Listed here are 8 crystals that contain iodine together with their density, elastic constant C13 and elastic constant C12. The calculations used PBEsol as implemented in VASP 6.6.1.

| crystal | density (g/cm³) | C13 (GPa) | C12 (GPa) |
|---|---|---|---|
| MgZnAsI (P3m1) | 4.1 | 11.0 | 37.44 |
| Sc3C2I (P-3m1) | 4.8 | 41.4 | 64.25 |
| CsSr2AsI2 (P-6m2) | 4.5 | 12.5 | 17.41 |
| CsTlICl (P4mm) | 4.7 | 3.7 | 16.41 |
| CuI (wurtzite) | 6.0 | 32.5 | 40.20 |
| CsRbMg2I3Br3 (P-6m2) | 4.1 | 4.3 | 10.14 |
| RbIBr2 (P4/mmm) | 2.8 | -0.5 | 6.24 |
| RbIO3 (R3m) | 4.8 | 15.3 | 17.66 |

On the whole, density follows elastic constant C13: where the elastic constant C13 is higher, the density tends to be higher. The trend does not hold for MgZnAsI and CsTlICl. Although the elastic constant C13 of MgZnAsI is higher (11.0 GPa versus 3.7 GPa), its density is lower (4.1 g/cm³ versus 4.7 g/cm³). For the 3 entries that contain rubidium, the mean density comes to 3.9 g/cm³, while the rest come to 4.8 g/cm³. CuI and RbIBr2 mark the two ends of the range in density, with 6.0 g/cm³ and 2.8 g/cm³.